**Table of density of states near the Fermi level, net spin moment per atom and work function for films that contain antimony**

The calculations used PBEsol as implemented in VASP. They were carried out for 6 films that contain antimony. The table gives the resulting density of states near the Fermi level, net spin moment per atom and work function.

| crystal | crystal structure | film | DOS within 0.2 eV of the Fermi level (states/eV per atom) | net moment per atom (μB) | work function (eV) |
|---|---|---|---|---|---|
| Ti2Cr2Sb3As(10-10) | – | 14 Å, As at the surface | 0.597 | 0.61 | 4.7 |
| Cr3NiSb4(10-10) | P-3m1 | 10.3 Å | 0.613 | 1.11 | 4.7 |
| FeSb2(010) | Pnnm | 9.6 Å | 0.723 | 0.44 | 4.7 |
| VGaSb(0001) | P3_112 | 9.3 Å | 0.816 | 0.26 | 4.2 |
| ScTiFe2Sb2(110) | – | 8 Å, Sc at the surface | 1.035 | 0.11 | 3.7 |
| MnCo2Sb(110) | Heusler | 4.2 Å | 1.113 | 1.22 | 4.4 |

Crystals with a larger work function mostly have a lower density of states near the Fermi level. Compare MnCo2Sb(110) with VGaSb(0001). MnCo2Sb(110) has the larger work function of the two, 4.4 eV against 4.2 eV. Its density of states near the Fermi level is still higher, 1.113 states/eV per atom against 0.816 states/eV per atom. This pair is an exception.